This brief covers 17 crystals that contain phosphorus. Their densities of states near the Fermi level, as listed in the table, were calculated with LAK in VASP 6.6.1. The crystal structures had been relaxed beforehand with PBE. The values of mean atomic mass derive from the composition, not from the calculations.

```
crystal,structure,DOS within 0.2 eV of the Fermi level (states/eV per atom),mean atomic mass (u)
KMnP,P4/nmm,0.58,41.67
SnSb2P2I2,R3m,0.57,96.85
MoP,I4_1md,0.55,63.46
PbSb2P2I2,R3m,0.54,109.50
VMo3P4,Pmm2,0.52,57.84
WP,I4_1md,0.50,107.41
BaP2,P6/mmm,0.42,66.43
Hg2PbP2,P-4m2,0.39,134.07
YRu2P2,I4/mmm,0.35,70.60
Al2Sb2AsP3,Amm2,0.33,58.17
FePtP,P-62m,0.32,93.97
YNi2P2,I4/mmm,0.30,53.65
MgCuPCl,Pmm2,0.22,38.57
LiCu2P2,I4/mmm,0.20,39.20
InPt5P,P4/mmm,0.18,160.17
Zn2CdAsP,P4mm,0.18,69.81
AlIn3BiP3,Amm2,0.14,84.17
```

The density of states near the Fermi level ranges from 0.14 states/eV per atom for AlIn3BiP3 to 0.58 states/eV per atom for KMnP. No clear relation between mean atomic mass and density of states near the Fermi level is evident in this table. VMo3P4 (mean atomic mass 57.84 u, density of states near the Fermi level 0.52 states/eV per atom) and Al2Sb2AsP3 (mean atomic mass 58.17 u, density of states near the Fermi level 0.33 states/eV per atom) are nearly matched in the first property and distinct in the second.